Formation energies of selected crystals that contain indium

The table lists the formation energies of 16 crystals that contain indium, calculated at the PBEsol level with VASP. The mean atomic mass requires no calculation and is obtained from the chemical formula. Calculations of this sort leave open whether all the crystals can be produced, as some of them have not been realised beyond theory.

| crystal | structure | mean atomic mass (u) | formation energy (eV/atom) |
|---|---|---|---|
| In2NiAg2Au | P3m1 | 117 | -0.05 |
| In2Ag | I4/mcm | 113 | -0.06 |
| In2Sb2Te3Se3 | Imm2 | 109 | -0.18 |
| AlInBiAs | R3m | 106 | -0.07 |
| Ga2In4Sb5P | P3m1 | 103 | -0.07 |
| In6As5P | Cm | 91 | -0.19 |
| Ga3InSb3P | Cm | 90 | -0.11 |
| Al2GaIn2Sb3As2 | Pm | 87 | -0.15 |
| AlIn3Sb2P2 | R3m | 85 | -0.09 |
| In5As2P3 | Cm | 82 | -0.20 |
| Ca4In4SbAs3 | R3m | 81 | -0.61 |
| Al2In2BiP3 | Pm | 73 | -0.14 |
| Ti4In2SiO | P-3m1 | 58 | -0.83 |
| AlIn3N4 | P6_3mc | 53 | -0.38 |
| K2GaInCl6 | Fm-3m | 48 | -1.39 |
| Y3Sc2InN6 | P-3m1 | 46 | -1.58 |

Among the crystals considered, In2NiAg2Au has the highest formation energy (-0.05 eV/atom), while Y3Sc2InN6 has the lowest (-1.58 eV/atom). Crystals with a higher formation energy tend to have a higher mean atomic mass. A counterexample is given by AlIn3Sb2P2 and In2Sb2Te3Se3. With a formation energy of -0.09 eV/atom, AlIn3Sb2P2 exceeds In2Sb2Te3Se3 (-0.18 eV/atom) in this respect, but its mean atomic mass, 85 u, is lower than the 109 u found for In2Sb2Te3Se3.